### Young's modulus and transverse speed of sound for crystals of three elements

This table holds calculated Young's modulus and transverse speed of sound for 20 crystals of three elements. The method is MACE-MPA-0+D3(BJ), and the program is MACE.

```
crystal            Young's modulus (GPa)  transverse speed of sound (km/s)
Al3BiAs2 (Imm2)                    70.38                              2.34
Cd4HgSe5 (P6_3mc)                  31.00                              1.37
Ga2SbP (Pmc2_1)                    94.06                              2.71
Sn2SeS3 (R-3m)                     70.66                              2.41
TiSiO4 (Pmmm)                     366.44                              5.91
Cd3Te3O10 (P2_1)                   60.01                              1.91
Ca3MgSi2 (Pn-3m)                   58.63                              3.35
Sr3ZnO4 (Pm-3m)                   159.52                              3.52
NaLi2Sb (P6_3mc)                   49.98                              2.57
HfSiO4 (Pmn2_1)                   323.45                              4.13
CeHfO4 (P4/mmm)                   201.17                              2.91
In3As2P (Cmc2_1)                   65.85                              2.17
Zr3HfO8 (Pm)                      205.81                              3.47
Al5In3O12 (P1)                    267.16                              4.24
Al8AsP7 (Cm)                      112.74                              4.08
Na3AsS4 (I-43m)                    31.58                              2.09
LuY3O6 (R3)                       168.57                              3.22
Mg4Zn3O7 (Imm2)                   238.04                              4.33
ZrSiTe (P4/nmm)                   184.49                              3.37
LuYO3 (P3m1)                      152.55                              2.67
```

- A higher Young's modulus tends to go with a higher transverse speed of sound.
- Against this tendency, the Young's modulus of CeHfO4 exceeds that of Al8AsP7 (201.17 GPa against 112.74 GPa), while its transverse speed of sound is lower: 2.91 km/s against 4.08 km/s.
- Sn2SeS3 and Ca3MgSi2 are another exception. Sn2SeS3 has the higher Young's modulus (70.66 GPa against 58.63 GPa), yet its transverse speed of sound is lower than that of Ca3MgSi2 (2.41 km/s against 3.35 km/s).
- The 4 entries that contain silicon average 4.19 km/s in transverse speed of sound, against 2.88 km/s for all other entries.
- The transverse speed of sound is highest for TiSiO4, at 5.91 km/s, and lowest for Cd4HgSe5, at 1.37 km/s.